LAMMPS 22 Jul 2025 calculations at the EAM level gave the mean nearest-neighbour distance and surface energy of the 8 films with (100) faces listed here.

| crystal | crystal structure | film | mean nearest-neighbour distance (Å) | surface energy (J/m²) |
|---|---|---|---|---|
| FeNi4(100) | C2/m | 7.2 Å | 2.435 | 1.96 |
| CoNiCu(100) | Imm2 | 6.2 Å | 2.477 | 2.01 |
| Pd3Pt2(100) | C2/m | 8.1 Å | 2.669 | 1.97 |
| AgAu3Pd2(100) | C2/m | 11.6 Å | 2.770 | 1.10 |
| AlCu(100) | C2/m | 8.9 Å | 2.449 | 1.20 |
| TiCu(100) | P4/nmm | 7.8 Å | 2.600 | 1.69 |
| TiMo(100) | Cmmm | 4.8 Å | 2.759 | 2.03 |
| Ni2Cu(100) | I4/mmm | 3.7 Å | 2.498 | 3.08 |

No clear trend links surface energy and mean nearest-neighbour distance across these crystals. The mean nearest-neighbour distance ranges from 2.435 Å for FeNi4(100) to 2.770 Å for AgAu3Pd2(100).